This table collects calculated values for 10 crystals that contain lithium. The properties shown are volume per atom and density, and every value comes from PET-OMat-S calculations in UPET.

```json
[
  {"crystal": "Li8ZrO6", "structure": "R-3", "volume per atom (Å³)": 9.08, "density (g/cm³)": 3.0},
  {"crystal": "LiCo6P4", "structure": "P-6m2", "volume per atom (Å³)": 11.19, "density (g/cm³)": 6.5},
  {"crystal": "LiIO3", "structure": "P6_3", "volume per atom (Å³)": 13.87, "density (g/cm³)": 4.4},
  {"crystal": "LiZrPt6", "structure": "P4/mmm", "volume per atom (Å³)": 15.57, "density (g/cm³)": 16.9},
  {"crystal": "Na5LiC6", "structure": "Imm2", "volume per atom (Å³)": 17.15, "density (g/cm³)": 1.6},
  {"crystal": "Li2CoCl4", "structure": "Cmmm", "volume per atom (Å³)": 19.40, "density (g/cm³)": 2.6},
  {"crystal": "LiGe", "structure": "Immm", "volume per atom (Å³)": 20.05, "density (g/cm³)": 3.3},
  {"crystal": "Na3LiS4", "structure": "P3m1", "volume per atom (Å³)": 21.21, "density (g/cm³)": 2.0},
  {"crystal": "Na2Li4HgPb", "structure": "P4/mmm", "volume per atom (Å³)": 21.34, "density (g/cm³)": 4.7},
  {"crystal": "Li6I3N", "structure": "I4/m", "volume per atom (Å³)": 21.70, "density (g/cm³)": 3.3}
]
```

Sorting the crystals by volume per atom does not bring any order into the density. In this table, the two properties are not clearly related. Let us recall how density is found. We take the mean atomic mass in u, divide it by the volume per atom in Å³, and multiply by 1.6605. The result is the density in g/cm³.